### Computed Debye temperature and bulk modulus for crystals that contain vanadium

Listed below are the Debye temperature and bulk modulus of 15 crystals that contain vanadium. All values were calculated with PBEsol in the unnamed plane-wave code.

| crystal | structure | elastic Debye temperature (K) | bulk modulus (GPa) |
|---|---|---|---|
| TaV3O10 | P1 | 521 | 116.02 |
| V7Co | I4/mmm | 460 | 211.12 |
| VWO4 | I-4m2 | 596 | 211.49 |
| NbV5Ni2 | P-4m2 | 509 | 211.77 |
| VPd2 | Immm | 411 | 223.19 |
| NbV5CoRh | Pmm2 | 513 | 226.33 |
| V3Rh5 | Amm2 | 485 | 269.15 |
| Ta2VCN2 | Pm | 556 | 293.29 |
| HfVN2 | P-6m2 | 585 | 294.40 |
| TiVCN | P4mm | 942 | 303.40 |
| VWB4 | Pmma | 740 | 319.96 |
| TaVN2 | Pmm2 | 737 | 347.58 |
| Ta3V2N5 | P-6m2 | 704 | 352.88 |
| Ta3VN4 | P-6m2 | 663 | 354.39 |
| VMoN2 | Imm2 | 876 | 371.72 |

Where the bulk modulus is higher, the Debye temperature is mostly higher as well. Against this tendency, VPd2 has a higher bulk modulus than TaV3O10 (223.19 GPa and 116.02 GPa) and still a lower Debye temperature (411 K and 521 K). For the 7 crystals that contain nitrogen, the mean Debye temperature is 723 K, compared with 529 K for the rest. Of all entries, TiVCN has the highest Debye temperature and VPd2 the lowest Debye temperature, with 942 K and 411 K. Not all of these crystals are necessarily accessible in practice. Some exist only on paper, and the calculations do not settle this.